In this example, VASP 6.6.1 and r2SCAN were used to calculate the net spin moments per atom for 9 crystals of space group Pmmm that contain oxygen, and the results are collected in the table below. The structures used here were relaxed beforehand with a different method, PBE+U. The column with the mean atomic mass is worked out from the formula and is not an output of the calculations.

\begin{tabular}{lrr}
\hline
crystal & mean atomic mass (u) & net moment per atom (μB) \\
\hline
Sr3CaFe4O8 & 40.89 & 0.000 \\
Ca2LaMn3O7 & 38.14 & 0.000 \\
SrCaNi2O4 & 38.63 & 0.000 \\
Ba3CaV4O12 & 42.39 & 0.200 \\
Ba2LaNi3O7 & 53.97 & 0.382 \\
Ba2YNi3O7 & 50.13 & 0.382 \\
Ba3SrCr4O12 & 44.98 & 0.400 \\
Sr2LaMn3O7 & 45.46 & 0.989 \\
Ba2LaMn3O7 & 53.11 & 1.000 \\
\hline
\end{tabular}

Next, compare net spin moment per atom and mean atomic mass. In this table, a larger net spin moment per atom usually goes along with a higher mean atomic mass. Looking closely, Sr2LaMn3O7 and Ba2LaNi3O7 do not fit the pattern. The net spin moment per atom is 0.989 μB for Sr2LaMn3O7 and 0.382 μB for Ba2LaNi3O7, while the mean atomic mass is 45.46 u for Sr2LaMn3O7 and 53.97 u for Ba2LaNi3O7, so the mean atomic mass of Sr2LaMn3O7 is lower.